Elastic constant C13, transverse speed of sound, minimum direct gap and density, crystals that contain aluminium

This table gives 9 crystals that contain aluminium with their elastic constant C13, transverse speed of sound, minimum direct gap and density, calculated in SIESTA with PW91.

<table>
<tr><th>crystal</th><th>structure</th><th>C13 (GPa)</th><th>transverse speed of sound (km/s)</th><th>minimum direct gap (eV)</th><th>density (g/cm³)</th></tr>
<tr><td>AlInO3</td><td>R-3c</td><td>82.8</td><td>3.95</td><td>1.870</td><td>6.098</td></tr>
<tr><td>Al3P2N</td><td>I-4m2</td><td>75.8</td><td>4.68</td><td>0.834</td><td>2.546</td></tr>
<tr><td>Al3As2N</td><td>I-4m2</td><td>64.9</td><td>3.61</td><td>0.217</td><td>3.669</td></tr>
<tr><td>AlInO3</td><td>R3m</td><td>116.5</td><td>3.94</td><td>2.113</td><td>5.539</td></tr>
<tr><td>LiZnAlF6</td><td>P312</td><td>59.3</td><td>3.31</td><td>5.966</td><td>3.754</td></tr>
<tr><td>Sc2AlN3</td><td>P-3m1</td><td>81.4</td><td>5.90</td><td>1.876</td><td>4.177</td></tr>
<tr><td>AlIn2SbP2</td><td>I-4m2</td><td>43.0</td><td>2.54</td><td>0.284</td><td>4.434</td></tr>
<tr><td>GaAlSb2</td><td>P3m1</td><td>20.0</td><td>2.45</td><td>0.170</td><td>4.655</td></tr>
<tr><td>ScAlO3</td><td>R3c</td><td>90.6</td><td>5.06</td><td>4.789</td><td>3.964</td></tr>
</table>

Crystals with a higher transverse speed of sound mostly have a higher elastic constant C13, with some exceptions. Compare Sc2AlN3 and AlInO3 (R3m). Sc2AlN3 has a higher transverse speed of sound (5.90 km/s vs 3.94 km/s), but its elastic constant C13 is lower: 81.4 GPa vs 116.5 GPa.

Of all entries, Sc2AlN3 has the highest transverse speed of sound, 5.90 km/s, and GaAlSb2 the lowest transverse speed of sound, 2.45 km/s. Crystals that contain nitrogen (3 of them) average 4.73 km/s in transverse speed of sound. The others average 3.54 km/s. PW91 usually gives volumes slightly larger than measured, and so densities slightly too low.